# Computed lattice parameter a and Fermi velocity for crystals of space group P4mm that contain copper

Calculated with PBE in CP2K 2026.2, the lattice parameter a and Fermi velocity of 13 crystals of space group P4mm that contain copper are collected in the table below. Unlike the other columns, the mean atomic mass comes from the formula rather than from the calculations.

```
crystal   mean atomic mass (u)  a (Å)  mean Fermi velocity (×10⁵ m/s)
TiTaCuRu                 98.36   3.08                             2.8
Ti2CuPt                  88.59   3.21                             3.4
TiAlCu2                  50.49   2.94                             3.7
Ti2CuAg                  66.79   3.20                             3.8
TaCuW2                  153.04   3.23                             3.8
Ti2CuAu                  89.06   3.24                             3.8
NbAlNiCu                 60.53   2.83                             4.3
AlNiCuW                  83.27   2.76                             4.4
HfAlCu2                  83.14   3.07                             4.8
Al2CuRh                  55.10   3.27                             4.8
Al2CoCu                  44.11   3.16                             4.9
CuBiO2                   76.13   4.09                             5.0
Al2NiCu                  44.05   3.19                             6.7
```

Between the lattice parameter a and the mean atomic mass, no clear relation can be seen in these results. Of the entries, 3 contain nickel, and their mean lattice parameter a is 2.93 Å, compared with 3.25 Å for the remaining crystals. Consider Ti2CuAg and TaCuW2: the lattice parameters a are nearly equal, 3.20 Å and 3.23 Å, but the mean atomic masses are 66.79 u and 153.04 u. Among these crystals, CuBiO2 has the largest lattice parameter a, at 4.09 Å, while AlNiCuW has the smallest, at 2.76 Å.